# Computed density of states near the Fermi level, work function and surface energy across a set of films that contain zirconium

Using VASP, the density of states near the Fermi level, work function and surface energy of the 13 films that contain zirconium collected in this table were computed with r2SCAN.

| crystal | crystal structure | film | DOS within 0.2 eV of the Fermi level (states/eV per atom) | work function (eV) | surface energy (J/m²) |
|---|---|---|---|---|---|
| ZrTi2N3(100) | C2/m | 13.0 Å | 0.378 | 2.314 | 1.2 |
| Zr2TaC2N(001) | I4/mmm | 20.5 Å | 0.268 | 2.766 | 1.7 |
| Zr3O2(10-11) | R-3c | 9.2 Å | 0.549 | 2.916 | 1.8 |
| ZrTiN(100) | Pmn2_1 | 6.3 Å | 0.919 | 3.025 | 2.4 |
| Zr3Si(110) | P4_2/n | 7.7 Å | 0.922 | 3.379 | 1.8 |
| ZrTiN2(11-20) | P-6m2 | 4.6 Å | 0.699 | 3.581 | 2.6 |
| Zr2Sb(100) | I4/mmm | 4.1 Å | 1.276 | 3.625 | 1.6 |
| Zr3HfN4(100) | Imm2 | 4.7 Å | 0.621 | 3.726 | 2.6 |
| Zr5HfAgAu2(100) | Fmm2 | 9.2 Å | 1.147 | 3.749 | 1.8 |
| Zr2TaGe2(100) | P4/mbm | 6.9 Å | 0.910 | 3.765 | 2.5 |
| Zr4AgAu(110) | P4/mmm | 9.2 Å | 1.343 | 3.774 | 1.8 |
| Zr2WSi2(100) | P4/mbm | 10.0 Å | 0.760 | 3.906 | 2.7 |
| ZrB2(11-20) | P6/mmm | 4.7 Å | 0.350 | 3.974 | 3.4 |

In most cases, a higher surface energy goes together with a larger work function. One deviation concerns ZrTiN2(11-20) and Zr4AgAu(110), where the surface energy is higher for ZrTiN2(11-20) (2.6 J/m², compared with 1.8 J/m² for Zr4AgAu(110)) but the work function of ZrTiN2(11-20) (3.581 eV) is smaller than that of Zr4AgAu(110) (3.774 eV).